Using the unnamed code, I obtained the maximum shift of a host atom, outward shift of the neighbours and maximum gap near the Fermi level of 10 point defects in crystals that contain potassium at the PBEsol level. These calculated values are listed in the table.

| crystal | crystal structure | defect | max. shift of a host atom (Å) | mean outward shift of neighbours (Å) | max. gap near the Fermi level (eV) |
|---|---|---|---|---|---|
| KAgTe | P4/nmm | Te-on-Ag antisite, cell of 24 atoms | 0.6 | 0.224 | 0.5 |
| K3NbO8 | I-42m | O vacancy (5-fold site), cell of 23 atoms | 0.6 | −0.618 | 2.7 |
| K2Ge2Pb2O7 | P-3 | O vacancy (2-fold site), cell of 25 atoms | 0.5 | −0.475 | 2.8 |
| K2WO4 | C2/m | O vacancy (site 1 of 3), cell of 27 atoms | 0.4 | 0.312 | 2.5 |
| KBiS2 | R-3m | Bi-on-S antisite, cell of 28 atoms | 0.3 | 0.167 | 0.9 |
| K2TaNbO6 | Pmm2 | O vacancy (site 5 of 5), cell of 29 atoms | 0.3 | 0.293 | 1.9 |
| K2O | antifluorite | K vacancy, cell of 47 atoms | 0.3 | 0.231 | 1.9 |
| K2PtCl4 | P4/mmm | Cl vacancy, cell of 27 atoms | 0.2 | 0.025 | 0.8 |
| KLaZnH6 | P3m1 | K vacancy, cell of 53 atoms | 0.1 | −0.001 | 1.4 |
| KTaO3 | cubic perovskite | K vacancy, cell of 39 atoms | 0.0 | 0.029 | 2.2 |

Across this set, the maximum shift of a host atom does not follow the maximum gap near the Fermi level in any clear way.